### Density of states near the Fermi level and volume per atom across crystals of space group I422

For 15 crystals of space group I422 I calculated the density of states near the Fermi level and volume per atom with PBE, using VASP 6.6.1, and collected the results below.

| crystal | DOS within 0.2 eV of the Fermi level (states/eV per atom) | volume per atom (Å³) |
|---|---|---|
| Zr4CoAg | 1.300 | 19.8 |
| Zr4CoHg | 1.297 | 20.4 |
| Zr4CoAu | 1.285 | 19.8 |
| Zr4CoCu | 1.171 | 18.7 |
| Hf4ZnSi | 1.030 | 19.2 |
| Al4CoPt | 0.552 | 15.3 |
| Al4CuRu | 0.510 | 15.5 |
| In4CuPd | 0.420 | 20.7 |
| Al4CuRh | 0.399 | 15.3 |
| Al4NiPt | 0.398 | 15.3 |
| MnAl4Cu | 0.372 | 15.4 |
| ZnAl4Pd | 0.365 | 16.3 |
| LuGa3Te4 | 0.354 | 26.8 |
| LaGa3Te4 | 0.339 | 28.3 |
| ZnAl4Cu | 0.282 | 15.7 |

For the 7 crystals that contain aluminium, the volume per atom averages 15.5 Å³. The others average 21.7 Å³. I don't see any clear relation between density of states near the Fermi level and volume per atom in this table.